## Table of elastic constant C44, density and transverse speed of sound: crystals that contain molybdenum

Below are elastic constant C44, density and transverse speed of sound for 9 crystals that contain molybdenum. The values come from PET-OMat-S calculations run in UPET.

| crystal | structure | C44 (GPa) | density (g/cm³) | transverse speed of sound (km/s) |
|---|---|---|---|---|
| V3Mo5 | Im-3m | 53 | 8.855 | 2.84 |
| TiTaMo | P3m1 | 64 | 10.652 | 2.15 |
| Hf3Ga3Mo2 | P6_3/mcm | 70 | 11.006 | 2.53 |
| K2ZrMoO6 | P4/mmm | 73 | 4.405 | 4.58 |
| Ta2OsMo | Heusler | 105 | 16.355 | 2.75 |
| Al10WMo | P312 | 111 | 4.943 | 4.52 |
| TiRu2Mo | P4/mmm | 121 | 9.755 | 3.29 |
| WMoSb2 | P-6m2 | 125 | 10.803 | 2.61 |
| MoN | NiAs type | 133 | 9.091 | 3.84 |

The density ranges from 4.405 g/cm³ for K2ZrMoO6 to 16.355 g/cm³ for Ta2OsMo. Density and transverse speed of sound tend to move in opposite directions. A higher density usually comes with a lower transverse speed of sound. Against the trend, Ta2OsMo has a higher density than TiTaMo, 16.355 g/cm³ against 10.652 g/cm³, and a transverse speed of sound that is higher, 2.75 km/s against 2.15 km/s.